# Crystals that contain oxygen and their band gap and mean nearest-neighbour distance

The band gap and mean nearest-neighbour distance of 13 crystals that contain oxygen were computed with r2SCAN in VASP. The table collects the results.

| crystal | band gap (eV) | mean nearest-neighbour distance (Å) |
|---|---|---|
| TiW2MoO8 (Cm) | 0.000 | 1.949 |
| LaNbAlPbO6 (F-43m) | 0.000 | 2.087 |
| TiRuPb4O8 (Cmmm) | 0.000 | 2.127 |
| Ca6SiGeO2 (Fm-3m) | 0.215 | 2.551 |
| Zn2SO (P-4m2) | 1.037 | 2.097 |
| LaPb2BiO6 (R-3) | 2.053 | 2.231 |
| Sr2TiSnO6 (P4/mbm) | 2.409 | 2.111 |
| ScAl4GaIn2O12 (P1) | 3.026 | 1.864 |
| YTaO4 (P2_1/c) | 3.222 | 2.014 |
| HfTi2SnO8 (P2) | 3.497 | 1.953 |
| TiGe4SnO12 (C2) | 3.784 | 1.764 |
| ZnAlGaO4 (Imma) | 3.930 | 1.933 |
| Li14P2N6O3 (P-3) | 4.521 | 1.851 |

The mean nearest-neighbour distance is largest for Ca6SiGeO2 and smallest for TiGe4SnO12. The mean nearest-neighbour distance tends to be smaller in crystals whose band gap is larger. An exception is Sr2TiSnO6. Its band gap is larger than that of TiW2MoO8 (2.409 eV against 0.000 eV), but its mean nearest-neighbour distance is larger: 2.111 Å against 1.949 Å.